Below are the lattice parameter a, minimum direct gap, effective electron mass and density of 13 crystals of space group Fm-3m that contain fluorine. They were calculated with PBEsol. The program was SIESTA.

```
crystal    a (Å)  minimum direct gap (eV)  electron mass (mₑ)  density (g/cm³)
Na3ScF6     8.32                      5.7                0.60            2.630
Na3GaF6     8.10                      5.4                0.56            3.154
Na3InF6     8.47                      4.7                0.57            3.250
K2PdF6      8.19                      2.1                1.98            3.608
Na2InAgF6   8.80                      0.9                0.47            3.728
K2InAgF6    8.86                      1.4                0.48            3.969
Na3TlF6     8.65                      3.4                0.64            3.980
Cs2SiF6     8.69                      7.5                0.46            4.128
Rb2PdF6     8.46                      2.2                2.45            4.290
Rb2NaInF6   8.68                      5.3                0.57            4.292
Cs2GeF6     8.82                      6.1                0.84            4.373
Rb2InAgF6   8.91                      1.5                0.44            4.763
Cs2InAgF6   9.01                      1.8                0.41            5.468
```

Cs2InAgF6 has the largest lattice parameter a in the table, at 9.01 Å. Na3GaF6 has the smallest, at 8.10 Å. Crystals with a larger lattice parameter a mostly have a higher density as well. Na2InAgF6 and Rb2PdF6 form an exception. Na2InAgF6 has the larger lattice parameter a of the two, with 8.80 Å against 8.46 Å. Its density, however, is lower, with 3.728 g/cm³ against 4.290 g/cm³. Of the crystals in the table, 4 contain silver. For these, the lattice parameter a averages 8.89 Å. For the rest, it averages 8.49 Å. Take Na3GaF6 8.10 Å, Na3InF6 8.47 Å, Na3TlF6 8.65 Å. These crystals differ in one element only, which moves down its group. The lattice parameter a rises every time.